The density, mean nearest-neighbour distance and maximum atomic spin moment of crystals of four elements

The following table presents calculated values of the density, mean nearest-neighbour distance and maximum atomic spin moment for 6 crystals of four elements. The calculations were performed in GPAW with PBEsol.

```
crystal,structure,density (g/cm³),mean nearest-neighbour distance (Å),max. spin moment of an atom (μB)
TiMnPb2O6,Fm-3m,8.805,2.075,2.6
TiCrWN3,P-3m1,9.723,2.071,2.0
KNaMnF4,I4mm,2.955,2.157,4.4
HfTiCrN3,Imm2,8.964,2.092,2.1
Mn3GaCo3Pb,P4mm,9.912,2.505,2.9
CrPb2TeSe2,P3m1,8.183,2.800,2.9
```

Among these crystals, the mean nearest-neighbour distance is largest for CrPb2TeSe2 (2.800 Å) and smallest for TiCrWN3 (2.071 Å). In most cases, a larger mean nearest-neighbour distance is accompanied by a larger maximum atomic spin moment. Compared with KNaMnF4, CrPb2TeSe2 has the larger mean nearest-neighbour distance (2.800 Å against 2.157 Å) and nevertheless the smaller maximum atomic spin moment (2.9 μB against 4.4 μB), contrary to the tendency. Some of the crystals considered here exist only on paper, and calculations of this kind cannot reveal which of them can be made.